**Results for point defects in crystals that contain germanium: maximum shift of a host atom, outward shift of the neighbours and maximum gap near the Fermi level**

For 15 point defects in crystals that contain germanium, maximum shift of a host atom, outward shift of the neighbours and maximum gap near the Fermi level were calculated with PBEsol using GPAW. The results are given below.

| crystal | crystal structure | defect | max. shift of a host atom (Å) | mean outward shift of neighbours (Å) | max. gap near the Fermi level (eV) |
|---|---|---|---|---|---|
| Si3Ge | R3m | Si vacancy (next to 4 Si), +1.5% biaxial strain in the (0001) plane, cell of 27 atoms | 2.11 | -0.6 | 0.374 |
| GeSe | – | Se vacancy, sheet, cell of 35 atoms | 0.60 | -0.4 | 0.462 |
| Ge3SnO8 | P2 | O vacancy (site 3 of 4), cell of 23 atoms | 0.25 | -0.1 | 1.384 |
| Ge4TeSeS2 | – | Ge-on-Se antisite, sheet, cell of 32 atoms | 0.22 | -0.1 | 0.512 |
| GeSb2Te4 | – | Ge-on-Te antisite (next to 3 Sb), sheet, cell of 28 atoms | 0.21 | -0.2 | 0.380 |
| Zr2SiGeO8 | P-4m2 | Ge-on-Zr antisite, cell of 24 atoms | 0.17 | -0.2 | 3.893 |
| SiGeO4 | C222_1 | Si-on-Ge antisite, cell of 24 atoms | 0.15 | -0.1 | 4.373 |
| GeTe | R3m | Ge vacancy, cell of 31 atoms | 0.11 | 0.0 | 0.395 |
| GeSn3O8 | Immm | Sn vacancy (site 1 of 2), cell of 23 atoms | 0.08 | 0.0 | 1.062 |
| Si5GeC6 | P3m1 | Ge-on-Si antisite (site 4 of 5), cell of 48 atoms | 0.07 | 0.1 | 1.577 |
| Si7Ge | Cm | Si-on-Ge antisite, cell of 32 atoms | 0.04 | 0.0 | 0.270 |
| SiGe5 | P3m1 | Si-on-Ge antisite (site 2 of 5), cell of 24 atoms | 0.04 | 0.0 | 0.297 |
| SiGe | P3m1 | Si-on-Ge antisite (next to 3 Ge and 1 Si), cell of 32 atoms | 0.04 | 0.0 | 0.344 |
| Si3Ge7 | R3m | Si-on-Ge antisite (site 5 of 7), cell of 30 atoms | 0.04 | 0.0 | 0.326 |
| ZnGeP2 | I-42d | Ge-on-Zn antisite, cell of 32 atoms | 0.04 | 0.0 | 0.486 |

Crystals with a larger maximum shift of a host atom tend to have a smaller outward shift of the neighbours. The tendency does not hold for the Ge-on-Si antisite in Si5GeC6 compared with the Si-on-Ge antisite in Si7Ge. With maximum shift of a host atom values of 0.07 Å and 0.04 Å, their outward shifts of the neighbours are 0.1 Å and 0.0 Å, so the outward shift of the neighbours of the Ge-on-Si antisite in Si5GeC6 is larger.